For 16 films with (100) faces that contain oxygen, the following table gives the mean nearest-neighbour distance and surface energy as calculated with CHGNet 0.3.0 in the chgnet package.

| crystal | crystal structure | film | mean nearest-neighbour distance (Å) | surface energy (J/m²) |
|---|---|---|---|---|
| ZrO2(100) | P4_2/nmc | 9.1 Å | 2.0848 | 1.04 |
| In2O3(100) | C2/m | 17.4 Å | 2.1147 | 0.56 |
| TiIrO4(100) | Cmmm | 6.4 Å | 1.9226 | 0.69 |
| ZrHfO4(100) | Cmmm | 10.2 Å | 2.0332 | 0.98 |
| SnO2(100) | rutile | 7.2 Å | 2.0527 | 0.94 |
| SrTiO3(100) | I4/mcm | 11.1 Å | 2.0065 | 0.78 |
| TiNbO4(100) | I-4m2 | 5.9 Å | 1.9082 | 0.46 |
| ScGaO3(100) | Pnma | 5.4 Å | 1.9250 | 0.93 |
| SnSiO4(100) | Pmn2_1 | 4.4 Å | 1.7436 | 1.15 |
| TiRuO4(100) | Cmmm | 9.7 Å | 1.9396 | 0.63 |
| LiSiNO(100) | Pca2_1 | 10.5 Å | 1.7120 | 1.20 |
| ZrTiO4(100) | I-4m2 | 5.9 Å | 1.9138 | 0.55 |
| Sr2TiSnO6(100) | I4/m | 5.6 Å | 2.0309 | 0.72 |
| Li2VAlO4(100) | Pmmn | 8.1 Å | 1.8759 | 0.40 |
| NbO2(100) | C2/m | 6.2 Å | 1.9372 | 0.93 |
| NaTaO3(100) | Cmcm | 10.8 Å | 1.9768 | 0.31 |

Across the table, the surface energy gives no clear indication of the mean nearest-neighbour distance. The mean nearest-neighbour distance ranges from 1.7120 Å for LiSiNO(100) to 2.1147 Å for In2O3(100).